Mean nearest-neighbour distance, density and formation energy for crystals of space group I4/mmm

For 6 crystals of space group I4/mmm, the table reports mean nearest-neighbour distance, density and formation energy. All entries come from PBEsol calculations run in VASP.

| crystal | mean nearest-neighbour distance (Å) | density (g/cm³) | formation energy (eV/atom) |
|---|---|---|---|
| Co2Rh2Ru | 2.53 | 11.437 | 0.063 |
| CeGa2Co2 | 2.49 | 8.329 | -0.380 |
| Co2Ru3Si10 | 2.36 | 5.617 | -0.425 |
| Co3Pt2Si10 | 2.33 | 6.829 | -0.569 |
| Cs2AuCl4 | 2.78 | 4.507 | -1.317 |
| Sr2CuCl2O2 | 2.40 | 4.710 | -2.177 |

In general, a higher density goes with a higher formation energy in this table. For Co3Pt2Si10 (density 6.829 g/cm³, formation energy -0.569 eV/atom) and Co2Ru3Si10 (density 5.617 g/cm³, formation energy -0.425 eV/atom), the tendency fails: the higher density belongs to Co3Pt2Si10, yet its formation energy is lower.